## Computed values for films with (11-20) faces: band gap, ionisation energy and electron affinity

With PBE in CP2K 2026.2, the band gap, ionisation energy and electron affinity were calculated for 6 films with (11-20) faces. The results are listed in the table. For the structures, an earlier relaxation with PBEsol was used.

| crystal | crystal structure | film | band gap (eV) | ionisation energy (eV) | electron affinity (eV) |
|---|---|---|---|---|---|
| Zn5Se2S3(11-20) | R3m | 3.9 Å | 3.00 | 5.87 | 2.87 |
| CaCuP(11-20) | P6_3/mmc | 4.0 Å | 0.92 | 3.81 | 2.90 |
| AlInSbN(11-20) | P3m1 | 3.9 Å | 1.54 | 5.05 | 3.51 |
| TiSiC2(11-20) | P6_3mc | 6.4 Å | 0.84 | 4.49 | 3.64 |
| B2PN(11-20) | R3m | 7.2 Å | 0.19 | 5.03 | 4.83 |
| GaAgO2(11-20) | P3m1 | 6.3 Å | 0.84 | 6.10 | 5.26 |

On the whole, the band gap is smaller in crystals whose electron affinity is larger. The trend is not without exceptions. AlInSbN(11-20) is an exception. Its electron affinity is larger than that of CaCuP(11-20) (3.51 eV against 2.90 eV). Yet its band gap, 1.54 eV, is larger than that of CaCuP(11-20), 0.92 eV. A close pair in electron affinity is formed by Zn5Se2S3(11-20) and CaCuP(11-20), with 2.87 eV and 2.90 eV. In band gap they are clearly apart: 3.00 eV and 0.92 eV. The band gap ranges from 0.19 eV for B2PN(11-20) to 3.00 eV for Zn5Se2S3(11-20).